# Density of states near the Fermi level, formation energy and volume per atom across crystals of space group P4/nmm

Calculations with r2SCAN in the unnamed plane-wave code gave the density of states near the Fermi level, formation energy and volume per atom listed here. The table holds 7 crystals of space group P4/nmm. Mean atomic mass comes from the formula alone. No calculation is needed.

| crystal | mean atomic mass (u) | DOS within 0.2 eV of the Fermi level (states/eV per atom) | formation energy (eV/atom) | volume per atom (Å³) |
|---|---|---|---|---|
| YInPt2Sb | 143.1 | 0.5 | -0.71 | 22.4 |
| YInPt2P | 125.0 | 0.6 | -0.86 | 19.5 |
| NaSrInHg | 106.5 | 0.6 | -0.36 | 29.2 |
| NaScInHg | 95.8 | 0.5 | -0.31 | 22.5 |
| InAgSe2 | 95.2 | 0.3 | -0.40 | 22.7 |
| BaMgSi | 63.2 | 0.1 | -0.48 | 28.3 |
| AlAgSi | 54.3 | 0.2 | 0.20 | 17.6 |

Compare mean atomic mass and density of states near the Fermi level. In most cases, the crystal with the higher mean atomic mass also has the higher density of states near the Fermi level. YInPt2Sb and NaSrInHg are one exception. The mean atomic mass of YInPt2Sb is higher (143.1 u against 106.5 u). But its density of states near the Fermi level is lower (0.5 states/eV per atom against 0.6 states/eV per atom).